**Values of density and volume per atom in crystals that contain zirconium**

The table lists the density and volume per atom of 8 crystals that contain zirconium, calculated with MACE-MPA-0 in MACE. The mean atomic mass is determined by the formula and is independent of the calculations.

| crystal | structure | density (g/cm³) | volume per atom (Å³) | mean atomic mass (u) |
|---|---|---|---|---|
| Zr2HfPdSi4 | Pm | 7.11 | 16.933 | 72.5 |
| Ba2Zr7O16 | R-3 | 5.70 | 13.636 | 46.8 |
| ZrTiO2 | P321 | 6.02 | 11.789 | 42.8 |
| BaZr3O6 | P4/mmm | 5.69 | 14.786 | 50.7 |
| Zr3CN2 | I4/mmm | 6.97 | 12.452 | 52.3 |
| Zr2FeB2 | P4/mbm | 6.83 | 12.636 | 52.0 |
| ZrTiN2 | P2/m | 6.33 | 10.961 | 41.8 |
| ZrHg3 | Cu3Au type | 13.01 | 22.111 | 173.2 |

On the whole, the volume per atom increases with the mean atomic mass, though the trend admits exceptions. One departure from the trend concerns Zr3CN2 and Ba2Zr7O16. The mean atomic mass is 52.3 u for Zr3CN2 and 46.8 u for Ba2Zr7O16, while the volume per atom is 12.452 Å³ and 13.636 Å³ respectively, so the volume per atom of Zr3CN2 is smaller. Of all entries, the largest volume per atom belongs to ZrHg3 (22.111 Å³) and the smallest volume per atom to ZrTiN2 (10.961 Å³).